## Calculated band gaps for crystals of space group Amm2 that contain nitrogen

I calculated the band gaps of 7 crystals of space group Amm2 that contain nitrogen with PBE, using CP2K 2026.2, and the table lists the results. The structures used here had been relaxed beforehand with PBEsol, not with the method of the calculations themselves. Mean atomic masses are taken from the formula of each crystal. They are not calculated results.

```
crystal    band gap (eV)  mean atomic mass (u)
GePN3              0.760                    29
YScAlN3            0.377                    34
SnPN3              1.419                    38
PbPN3              0.477                    56
Ta2Cr3CN4          0.000                    59
Hf4Ti4CN7          0.000                    63
Ta2NbN3            0.000                    83
```

In the series GePN3 0.760 eV, SnPN3 1.419 eV, PbPN3 0.477 eV a single element descends its group, and the band gap rises at some steps and falls at others. Where one crystal has a larger band gap than another, its mean atomic mass is usually lower. Compare SnPN3 and GePN3. Although the band gap of SnPN3 (1.419 eV) is larger than that of GePN3 (0.760 eV), the mean atomic mass of SnPN3 (38 u) is higher than that of GePN3 (29 u). The 3 crystals that contain phosphorus have a mean band gap of 0.885 eV. The others average 0.094 eV.